We calculated the effective hole mass and minimum direct gap of 8 crystals of three elements with PBEsol+SOC in GPAW 26.7.0. The results are collected in the table below. Before these calculations, the structures had been relaxed with PBE, which is a different method. The column with the mean atomic mass was not calculated. It is obtained from the formula of each crystal.

```
crystal,structure,hole mass (mₑ),mean atomic mass (u),minimum direct gap (eV)
In2SeS,Pmn2_1,0.6,85,1.35
Ga4As3P,Amm2,0.1,67,0.33
Ga3AsP2,Imm2,0.1,58,0.99
Al4As3P,Amm2,0.2,45,1.24
Al2SeS,Pmn2_1,0.9,41,1.67
GaBP2,R3m,0.3,36,1.11
KScF4,I-4m2,4.0,27,6.05
KAlF4,I-4m2,4.0,24,6.33
```

The table shows a tendency for the effective hole mass to increase with the minimum direct gap. Some crystals do not fit this tendency. The tendency does not hold for Al4As3P and GaBP2. For Al4As3P, the minimum direct gap is 1.24 eV and the effective hole mass is 0.2 mₑ. For GaBP2, they are 1.11 eV and 0.3 mₑ. So Al4As3P has the larger minimum direct gap but the smaller effective hole mass.